Here are 9 point defects in crystals that contain tin. The columns show maximum gap near the Fermi level, distance to the site's neighbours and change in volume per atom. These are calculated values. The method is r2SCAN, and the program is the unnamed code.

```
crystal    crystal structure                      defect  max. gap near the Fermi level (eV)  mean distance to neighbours (Å)  change in volume (%)
KSn2Cl5               I4/mcm  Rb-doped, cell of 32 atoms                                3.26                             3.46                   1.2
ZnSnP2                 I-42d  Pd-doped, cell of 32 atoms                                0.67                             2.34                  -2.1
SnS2                   Fd-3m   C-doped, cell of 24 atoms                                0.57                             2.23                  -0.4
Si4SnC5                I-4m2  Sb-doped, cell of 50 atoms                                1.44                             2.09                  -0.1
SnC                   P6_3mc                    4.17% Ga                                1.02                             2.09                  -0.9
Si6GeSn                P-42m   B-doped, cell of 32 atoms                                0.22                             2.09                  -3.2
WSnO5                     Cm  Hf-doped, cell of 42 atoms                                2.49                             2.05                  -0.2
CdSnO3                   R-3  Sb-doped, cell of 40 atoms                                1.61                             2.02                   0.9
SiGe2SnO8               Cmm2                      25% Ga                                2.88                             1.97                   1.2
```

- A larger change in volume per atom mostly goes with a larger maximum gap near the Fermi level. The link is not strict.
- C-doped SnS2 and Pd-doped ZnSnP2 break this trend. C-doped SnS2 has the larger change in volume per atom of the two, -0.4 % against -2.1 %. Yet its maximum gap near the Fermi level is smaller: 0.57 eV against 0.67 eV.
- The top value of the maximum gap near the Fermi level belongs to Rb-doped KSn2Cl5: 3.26 eV. The bottom value belongs to B-doped Si6GeSn: 0.22 eV.